**Computed change in volume per atom and maximum gap near the Fermi level of selected point defects in crystals that contain titanium**

The table below lists the change in volume per atom and maximum gap near the Fermi level of 8 point defects in crystals that contain titanium, all calculated with PBE in Quantum ESPRESSO.

```
crystal     crystal structure                      defect  change in volume (%)  max. gap near the Fermi level (eV)
PbTiO3                   P4mm                    16.7% In                 -0.35                               0.974
ZrTiO4                  I-4m2                    11.1% Pd                  0.44                               1.366
BaSrTi2O6                P4mm   F-doped, cell of 40 atoms                 -0.83                               1.907
TiSiN2O                    Cm                     16.7% F                  0.08                               2.067
TiSiO4                   Cmmm                       25% F                  5.41                               2.195
TiO2                 I4_1/amd   F-doped, cell of 30 atoms                  0.71                               2.259
BaSrHfTiO6              F-43m   F-doped, cell of 40 atoms                  0.70                               2.581
BaTiO3                    R3m  Sn-doped, cell of 35 atoms                  0.85                               2.653
```

In most cases a larger change in volume per atom goes with a larger maximum gap near the Fermi level. One exception concerns TiSiO4 with 25% F and F-doped BaSrHfTiO6. The change in volume per atom is larger for TiSiO4 with 25% F (5.41 %) than for F-doped BaSrHfTiO6 (0.70 %), while the maximum gap near the Fermi level of TiSiO4 with 25% F, at 2.195 eV, is smaller than that of F-doped BaSrHfTiO6, at 2.581 eV. The change in volume per atom ranges from -0.83 % for F-doped BaSrTi2O6 up to 5.41 % for TiSiO4 with 25% F.